Band gap and electron affinity of films that contain gallium

Listed below are 7 films that contain gallium with their band gap and electron affinity, as calculated with r2SCAN in the unnamed code. Before these calculations, all structures had been relaxed using PBE.

| crystal | crystal structure | film | band gap (eV) | electron affinity (eV) |
|---|---|---|---|---|
| AlGa5N6(10-10) | P31m | 9.6 Å | 2.304 | 3.8 |
| Ga2InSbAs2(11-20) | P3m1 | 4.3 Å | 1.573 | 3.7 |
| Ga2SbAs(11-20) | R3m | 4.2 Å | 1.453 | 3.8 |
| Ga2InAs3(010) | Imm2 | 12.5 Å | 0.997 | 4.2 |
| AlGaInBSb4(010) | Cm | 8.5 Å | 0.969 | 4.0 |
| GaIn4P5(11-20) | R3m | 6.2 Å | 0.931 | 4.5 |
| GaInSe3(11-20) | R3c | 10.2 Å | 0.853 | 5.3 |

Of the crystals listed, GaInSe3(11-20) had the largest electron affinity, 5.3 eV, and Ga2InSbAs2(11-20) had the smallest electron affinity, 3.7 eV. The table showed a tendency for crystals of larger band gap to have a smaller electron affinity. Compared with Ga2InSbAs2(11-20), AlGa5N6(10-10) had a larger band gap, 2.304 eV against 1.573 eV, but a larger electron affinity, 3.8 eV against 3.7 eV, contrary to the tendency.